Calculated formation energy, net spin moment per atom and Fermi velocity of crystals of space group R-3m that contain nickel

For 13 crystals of space group R-3m that contain nickel, the formation energy, net spin moment per atom and Fermi velocity were calculated with PBE, using VASP 6.6.1. The results are given in the table below.

| crystal | formation energy (eV/atom) | net moment per atom (μB) | mean Fermi velocity (×10⁵ m/s) |
|---|---|---|---|
| Ni3Sn | 0.33 | 0.26 | 1.86 |
| Ni3Sb | 0.37 | 0.20 | 1.88 |
| Ni3Ir | 0.06 | 0.57 | 2.31 |
| Ni3Ru | 0.11 | 0.28 | 2.34 |
| Ni3Cu | 0.01 | 0.41 | 2.43 |
| Ni3Pd | 0.07 | 0.59 | 2.51 |
| FeCo2Ni | 0.04 | 1.60 | 2.56 |
| FeNi3 | -0.01 | 1.11 | 2.66 |
| Co2NiIr | 0.08 | 1.14 | 2.70 |
| Ni2PdPt | 0.00 | 0.50 | 2.86 |
| CoNi2Pt | 0.01 | 0.82 | 3.04 |
| Co2NiCu | 0.07 | 0.97 | 3.12 |
| FeNi | 0.01 | 1.61 | 3.44 |

In most cases, a larger net spin moment per atom goes together with a higher Fermi velocity. One exception: FeCo2Ni has a larger net spin moment per atom than CoNi2Pt (1.60 μB against 0.82 μB), while the Fermi velocity of FeCo2Ni is lower (2.56 ×10⁵ m/s against 3.04 ×10⁵ m/s).